## Electron affinity and band gap in films that contain magnesium, calculated values

Below are 15 films that contain magnesium. The columns give their electron affinity and band gap. These values come from HSE06@PBE calculations in GPAW. All structures had been relaxed with r2SCAN before this step.

```
crystal           crystal structure    film  electron affinity (eV)  band gap (eV)
MgCdHgTe3(010)                 Imm2   9.2 Å                   3.743            2.0
Mg2SeS(100)                    Pmmn   9.4 Å                   3.474            2.1
Mg3ZnCd2Te6(010)                 Cm  20.4 Å                   3.565            2.3
Mg2PCl(11-20)                 P-6m2  11.2 Å                   3.068            2.4
Mg2Zn4Te3S3(010)                 Cm  12.4 Å                   3.373            2.6
MgCd2S3(010)                   Imm2  12.2 Å                   4.011            2.9
MgPbSe2(11-20)                 R-3m   4.1 Å                   2.771            3.0
MgTe(10-10)                wurtzite  11.9 Å                   3.031            3.2
MgZn2O3(010)                   Imm2  14.5 Å                   4.224            3.4
MgSe(110)               zinc blende   6.3 Å                   3.022            3.5
MgZnTe2(11-20)                 P3m1   4.4 Å                   2.732            3.6
MgInBr3(001)                   Pnma   7.6 Å                   2.756            3.9
Sr2MgWO6(100)                  I4/m   5.5 Å                   1.452            4.6
MgHf2O5(001)                   Cmcm  10.4 Å                   1.502            5.2
MgF2(101)                    rutile  10.3 Å                   1.840            8.4
```

The band gap mostly falls as the electron affinity grows. A few crystals may break this pattern. MgZn2O3(010) and Mg2PCl(11-20) go against this tendency. MgZn2O3(010) has the larger electron affinity, 4.224 eV against 3.068 eV. Yet its band gap is larger, 3.4 eV against 2.4 eV. 3 crystals contain cadmium. Their mean electron affinity is 3.773 eV. The mean for the others is 2.770 eV.